In this example we computed the formation energy, lattice parameter c and volume per atom of 6 crystals of the CdI2 type. Every calculation used vdW-DF-cx and was run in SIESTA.

| crystal | formation energy (eV/atom) | c (Å) | volume per atom (Å³) |
|---|---|---|---|
| PtSe2 | -0.32 | 5.105 | 20.814 |
| SnCl2 | -1.33 | 5.534 | 28.566 |
| NiCl2 | -0.85 | 5.629 | 19.062 |
| HfS2 | -1.79 | 5.833 | 21.848 |
| Co2Rh | 0.09 | 6.163 | 11.840 |
| Co2Ag | 0.31 | 6.418 | 12.820 |

Of all the crystals, Co2Ag had the highest formation energy (0.31 eV/atom), while HfS2 had the lowest (-1.79 eV/atom). When we sorted the crystals by volume per atom, the formation energy mostly went the other way: where the volume per atom was larger, the formation energy was usually lower. The trend did not hold for every pair. PtSe2 had the larger volume per atom (20.814 Å³ against 19.062 Å³), yet its formation energy (-0.32 eV/atom) was higher than that of NiCl2 (-0.85 eV/atom).